Mean nearest-neighbour distance and density across crystals of space group P3m1

Below are calculated values of the mean nearest-neighbour distance and density for 8 crystals of space group P3m1. The method throughout was MACE-MPA-0, run in MACE 0.3.16.

```
crystal       mean nearest-neighbour distance (Å)  density (g/cm³)
Mg2Cd2SeS3                                  2.531            3.612
GaSbP2                                      2.441            3.966
ScCuS2                                      2.362            3.900
AlGa2InAs2N2                                2.159            5.347
AgPd                                        2.831           10.675
SiGe2Sn3                                    2.618            5.225
SrSnO3                                      2.216            5.893
Al2BSb3                                     2.488            4.561
```

Density runs from 3.612 g/cm³ for Mg2Cd2SeS3 up to 10.675 g/cm³ for AgPd. Sorting by mean nearest-neighbour distance does not bring the density into any recognisable order here.